This table holds calculated values of the distance to the site's neighbours, maximum gap near the Fermi level and change in volume per atom for 13 point defects in crystals that contain silicon, obtained with PBEsol in CP2K.

```
crystal     crystal structure                                           defect  mean distance to neighbours (Å)  max. gap near the Fermi level (eV)  change in volume (%)
Si7Sn                   P-4m2                                         3.57% Ga                           2.4041                               0.291                  0.39
Si5SnC6                  P3m1                                            5% Ga                           2.0241                               0.766                  0.66
Si4Ge5Sn                   Cm                        B-doped, cell of 30 atoms                           2.1431                               0.242                 -2.90
Si3N4                  P6_3/m                                          12.5% O                           1.8299                               3.586                  2.76
Si5Ge                    Imm2                                           10% As                           2.4492                               0.397                  0.81
SnSiO4                   P2_1                                          12.5% F                           1.8016                               1.603                 10.57
VCoSi            half-Heusler                                           25% Pd                           2.4473                               0.542                  5.25
SiGe                     Imm2                                            10% S                           2.8548                               0.303                  1.77
Si2Sn                    F222  10% Bi, +1.6% biaxial strain in the (110) plane                           2.7123                               0.228                  0.42
TiSiC2                 P6_3mc                                         12.5% Sb                           2.1321                               0.952                  3.12
Si                    diamond                       Ru-doped, cell of 54 atoms                           2.3172                               0.352                 -0.26
Si7Ge                      Pm                        P-doped, cell of 32 atoms                           2.3661                               0.278                 -0.41
ZrSiGeSnO8                 Pm                                          6.25% N                           2.0185                               0.783                  0.93
```

Crystals with a larger distance to the site's neighbours tend to have a smaller maximum gap near the Fermi level, though the relation is not strict. An exception is Si5Ge with 10% As: its distance to the site's neighbours of 2.4492 Å is larger than that of B-doped Si4Ge5Sn (2.1431 Å), while its maximum gap near the Fermi level of 0.397 eV is larger than that of B-doped Si4Ge5Sn (0.242 eV).